Overview of the surface energy, ionisation energy, minimum direct gap and mean nearest-neighbour distance of films that contain calcium

Using SIESTA with PBEsol, I obtained the surface energy, ionisation energy, minimum direct gap and mean nearest-neighbour distance of 9 films that contain calcium, listed in the table below.

| crystal | crystal structure | film | surface energy (J/m²) | ionisation energy (eV) | minimum direct gap (eV) | mean nearest-neighbour distance (Å) |
|---|---|---|---|---|---|---|
| Ca2NCl(11-20) | P-3m1 | 5.4 Å | 1.116 | 2.1 | 0.771 | 2.363 |
| CaHfO2F2(11-20) | R3m | 7.4 Å | 0.896 | 5.6 | 4.406 | 2.073 |
| CaCu2S2(11-20) | P-3m1 | 11.5 Å | 0.835 | 3.9 | 1.490 | 2.386 |
| CaIn2P2(11-20) | P6_3/mmc | 4.0 Å | 0.747 | 4.0 | 0.665 | 2.564 |
| CaZn2SbAs(11-20) | P3m1 | 8.5 Å | 0.678 | 4.0 | 0.904 | 2.624 |
| CaMg2Bi2(0001) | P-3m1 | 7.6 Å | 0.635 | 3.5 | 0.631 | 2.938 |
| CaF2(111) | fluorite | 6.3 Å | 0.491 | 7.8 | 7.433 | 2.331 |
| CaCl2(010) | Pnnm | 12.8 Å | 0.314 | 7.6 | 5.331 | 2.686 |
| CaSO4(110) | F-43m | 6.0 Å | 0.155 | 7.3 | 5.380 | 1.619 |

In general, the minimum direct gap is larger where the ionisation energy is higher, though not in every case. The tendency does not hold for CaIn2P2(11-20) and CaCu2S2(11-20). The ionisation energy of CaIn2P2(11-20) is higher (4.0 eV, against 3.9 eV for CaCu2S2(11-20)). Its minimum direct gap is smaller (0.665 eV, against 1.490 eV). The minimum direct gap ranges from 0.631 eV for CaMg2Bi2(0001) to 7.433 eV for CaF2(111).